### Computed distance to the site's neighbours and change in volume per atom for a set of point defects in crystals that contain zinc

The table below lists the distance to the site's neighbours and change in volume per atom of 14 point defects in crystals that contain zinc, calculated with PBE in SIESTA.

```
crystal     crystal structure                                                             defect  mean distance to neighbours (Å)  change in volume (%)
ZnIn2O4                spinel                                                           12.5% Ge                             2.03                -1.090
ZnTe                    I-4m2                    25% Cl, +1.2% biaxial strain in the (001) plane                             2.62                -0.997
HfZn2O4                spinel                                         Sc-doped, cell of 28 atoms                             2.00                -0.662
MgZn2                P6_3/mmc                                                           8.33% Li                             3.05                -0.485
MgZnSe2                P6_3mc                                                           12.5% Cu                             2.48                -0.370
ZnS               zinc blende                                                            6.25% P                             2.34                 0.094
ZnCd3Se2S2                 Pm                  8.33% In, +1.2% biaxial strain in the (001) plane                             2.69                 0.839
ZnCdO2                   P3m1                    25% N, −2.4% biaxial strain in the (0001) plane                             2.16                 1.194
Zn2SeS                  P-4m2  Sb-doped, +3% biaxial strain in the (001) plane, cell of 32 atoms                             2.61                 1.417
MnZn5Se6                 Pmm2                                         Bi-doped, cell of 24 atoms                             2.71                 1.885
MgZnO2                   P3m1                                                             25% Ga                             2.03                 2.205
Cu2ZnSnS4                 I-4                    25% Mn, −0.8% biaxial strain in the (001) plane                             2.36                 2.604
MgZn4Se2S3                R3m                                                           11.1% Cl                             2.67                 2.864
ZnCuO2                   P3m1                                                            11.1% Y                             2.20                 3.377
```

Taken across the table, distance to the site's neighbours and change in volume per atom vary without any evident pattern between them. ZnS with 6.25% P and Cu2ZnSnS4 with 25% Mn have nearly the same distance to the site's neighbours (2.34 Å and 2.36 Å), yet their change in volume per atom values differ clearly, at 0.094 % against 2.604 %. ZnCuO2 with 11.1% Y shows the largest change in volume per atom in the set, 3.377 %, while the smallest change in volume per atom, -1.090 %, is found for ZnIn2O4 with 12.5% Ge.